**Crystals of space group R3 that contain cobalt: lattice parameter a and density of states near the Fermi level**

The table below lists the lattice parameter a and density of states near the Fermi level of 18 crystals of space group R3 that contain cobalt, all calculated with PBE in VASP 6.6.1.

```
crystal     a (Å)  DOS within 0.2 eV of the Fermi level (states/eV per atom)
CoNi3Ge4    6.658                                                       0.59
Co3RuSi3Ge  6.421                                                       0.57
Co3PdSi3Ge  6.448                                                       0.44
VCo3Si3Ge   6.421                                                       0.96
Co3NiSi4    6.277                                                       0.40
Al3Co4Si    6.490                                                       0.77
Co3WSi3Ge   6.494                                                       0.76
Co3PtSi3Ge  6.463                                                       0.46
Co3RuSi4    6.382                                                       0.56
Ta3Co3RuGe  6.914                                                       0.89
Nb3CoAgMo3  7.149                                                       1.14
CoNi3Si4    6.361                                                       0.31
Fe4Co3      6.705                                                       1.01
Co3NiGe4    6.577                                                       0.47
Co3PdSi4    6.389                                                       0.43
Al4Co3Ni    6.516                                                       0.76
Co3MoSi3Ge  6.472                                                       0.77
Al4CoNi3    6.538                                                       0.65
```

Crystals with a larger lattice parameter a mostly have a higher density of states near the Fermi level as well. Co3NiGe4 and VCo3Si3Ge go against this. Although Co3NiGe4 has the larger lattice parameter a of the two (6.577 Å and 6.421 Å), its density of states near the Fermi level of 0.47 states/eV per atom is lower than the 0.96 states/eV per atom of VCo3Si3Ge. Although VCo3Si3Ge and Co3PdSi4 are nearly equal in lattice parameter a, at 6.421 Å and 6.389 Å, they differ clearly in density of states near the Fermi level, at 0.96 states/eV per atom and 0.43 states/eV per atom. The density of states near the Fermi level ranges from 0.31 states/eV per atom for CoNi3Si4 up to 1.14 states/eV per atom for Nb3CoAgMo3.